## Comparing formation energy, Young's modulus and Poisson's ratio across crystals that contain indium

We calculated formation energy, Young's modulus and Poisson's ratio for 11 crystals that contain indium. The method was r2SCAN and the program was the unnamed code. The results are collected in the table below. One column needs no calculation at all. The mean atomic mass comes straight from the chemical formula.

| crystal | structure | formation energy (eV/atom) | mean atomic mass (u) | Young's modulus (GPa) | Poisson's ratio |
|---|---|---|---|---|---|
| MgGaInS4 | R3m | -0.956 | 48.2 | 50.7 | 0.386 |
| GaIn3Sb4 | P-43m | -0.231 | 112.7 | 59.2 | 0.266 |
| InSb | zinc blende | -0.244 | 118.3 | 56.7 | 0.279 |
| GaInS3 | R3c | -0.693 | 56.1 | 61.2 | 0.374 |
| In6SbAsP4 | C222 | -0.330 | 84.1 | 78.8 | 0.286 |
| GaInP2 | Cm | -0.283 | 61.6 | 110.6 | 0.260 |
| AlGaIn2O6 | R3 | -2.222 | 42.2 | 240.4 | 0.288 |
| In4As3P | Pm | -0.375 | 89.4 | 76.6 | 0.288 |
| MgIn4CdO8 | F-43m | -1.906 | 51.7 | 146.0 | 0.335 |
| GaInAs2 | P-4m2 | -0.401 | 83.6 | 91.3 | 0.262 |
| In4SbAsP2 | Amm2 | -0.308 | 89.7 | 72.8 | 0.287 |

Of all the crystals here, MgGaInS4 has the highest Poisson's ratio, with 0.386. The lowest Poisson's ratio is found for GaInP2, with 0.260. On the whole, a higher Poisson's ratio goes with a lower formation energy in this table. A few crystals may not follow this. The tendency does not hold everywhere. Take In4SbAsP2 and GaInAs2. The Poisson's ratio of In4SbAsP2 is 0.287 and that of GaInAs2 is 0.262, so In4SbAsP2 has the higher Poisson's ratio. Even so, the formation energy of In4SbAsP2 is higher than that of GaInAs2, -0.308 eV/atom compared with -0.401 eV/atom. Another exception is GaInS3 compared with AlGaIn2O6. GaInS3 has the higher Poisson's ratio, 0.374 against 0.288. Yet its formation energy is higher, -0.693 eV/atom compared with -2.222 eV/atom. It is worth remembering that some of these crystals exist only on paper. Calculations of this kind cannot show whether all of them can be made.